## Computed gap between filled and empty levels and defect formation energy of point defects in crystals that contain tin

This memo covers 9 point defects in crystals that contain tin. For each one the table gives gap between filled and empty levels and defect formation energy, as calculated with PBE+D3(BJ) in VASP.

| crystal | crystal structure | defect | gap between filled and empty levels (eV) | defect formation energy (eV) |
|---|---|---|---|---|
| SnS2 | CdI2 type | S-on-Sn antisite, −2.4% biaxial strain in the (0001) plane, cell of 27 atoms | 1.343 | 3.329 |
| Ti2Sn2SeS7 | P3m1 | Sn-on-Ti antisite (next to 6 S), cell of 36 atoms | 0.000 | 2.889 |
| Sn2SeS3 | P3m1 | S-on-Sn antisite (site 2 of 4), cell of 36 atoms | 0.762 | 2.215 |
| PtSnS4 | P2/m | S vacancy (next to 1 Pt and 2 Sn), cell of 23 atoms | 0.864 | 1.834 |
| Sn2Se3S | P3m1 | S vacancy, cell of 23 atoms | 0.322 | 1.589 |
| ZrSnSe4 | P-3m1 | Se vacancy (next to 3 Sn), cell of 23 atoms | 0.070 | 1.400 |
| HfSnSeS3 | P3m1 | Sn interstitial, cell of 25 atoms | 0.000 | 1.273 |
| HfPtSnSe6 | P3m1 | Hf-on-Pt antisite, cell of 36 atoms | 0.000 | −1.893 |
| HfSnSe2S2 | Pm | Hf interstitial, cell of 25 atoms | 0.000 | −3.065 |

Sorting by defect formation energy mostly sorts by gap between filled and empty levels as well: crystals with a higher defect formation energy generally show a larger gap between filled and empty levels. Compare the Sn-on-Ti antisite in Ti2Sn2SeS7 with the S vacancy in Sn2Se3S: the Sn-on-Ti antisite in Ti2Sn2SeS7 has the higher defect formation energy, 2.889 eV against 1.589 eV, and still its gap between filled and empty levels is smaller, 0.000 eV against 0.322 eV. Taking the 3 crystals that contain hafnium as one group, their mean gap between filled and empty levels is 0.000 eV, while the rest of the table averages 0.560 eV.